A table of crystals that contain selenium with their Young's modulus, elastic constant C13, mean nearest-neighbour distance and elastic constant C44

We start from a table of 6 crystals that contain selenium. The columns give the Young's modulus, elastic constant C13, mean nearest-neighbour distance and elastic constant C44, which were obtained from PBE+D3(BJ) calculations run in the unnamed plane-wave code.

```
crystal	structure	Young's modulus (GPa)	C13 (GPa)	mean nearest-neighbour distance (Å)	C44 (GPa)
Sb2Se3	R-3m	64.67	24.6	2.84	29.93
ZrPt3Se8	P-3m1	62.42	32.7	2.55	26.00
Zr2Se3S	P3m1	63.89	9.8	2.64	14.26
PtSnSe2S2	P3m1	63.05	20.2	2.54	13.89
V2Se3S	P-3m1	69.67	17.7	2.43	12.31
WSnSeS3	P3m1	56.67	24.3	2.52	7.52
```

The highest elastic constant C44 in the table belongs to Sb2Se3 (29.93 GPa). The lowest belongs to WSnSeS3 (7.52 GPa). Now compare mean nearest-neighbour distance with elastic constant C44. On the whole, the crystals with a larger mean nearest-neighbour distance are also the ones whose elastic constant C44 is higher. An exception appears with Zr2Se3S and ZrPt3Se8. Although Zr2Se3S has the larger mean nearest-neighbour distance (2.64 Å against 2.55 Å), its elastic constant C44 of 14.26 GPa is lower than the 26.00 GPa of ZrPt3Se8.